For 9 crystals of three elements, the density of states near the Fermi level, mean nearest-neighbour distance and net spin moment per atom given below were calculated with PBE using the unnamed code. The mean atomic mass is determined by the formula and is independent of the calculations.

```
crystal            DOS within 0.2 eV of the Fermi level (states/eV per atom)  mean nearest-neighbour distance (Å)  mean atomic mass (u)  net moment per atom (μB)
Zr2TiS6 (Immm)                                                           0.4                                2.593                    47                       0.0
MnRh2Sn (Heusler)                                                        0.5                                2.724                    95                       1.2
VBiO3 (R3m)                                                              0.6                                2.014                    62                       0.4
NbRuO4 (I-4m2)                                                           0.6                                2.009                    43                       0.1
Fe3CoB2 (Fmm2)                                                           0.7                                2.136                    41                       1.1
Fe3RuN (C2)                                                              0.9                                1.902                    57                       1.3
InCo2Sb (P2_1)                                                           0.9                                2.482                    89                       0.4
Fe2CoPd (I4/mmm)                                                         0.9                                2.602                    69                       1.9
Mn3Co3Sn2 (Amm2)                                                         1.1                                2.528                    72                       1.4
```

Where the density of states near the Fermi level is higher, the net spin moment per atom is usually larger too. InCo2Sb has a higher density of states near the Fermi level than MnRh2Sn (0.9 states/eV per atom against 0.5 states/eV per atom), yet its net spin moment per atom is smaller, at 0.4 μB against 1.2 μB.

The density of states near the Fermi level is highest for Mn3Co3Sn2, with 1.1 states/eV per atom, and lowest for Zr2TiS6, with 0.4 states/eV per atom. Of the entries, 4 contain cobalt. Their density of states near the Fermi level averages 0.9 states/eV per atom, against 0.6 states/eV per atom for the others.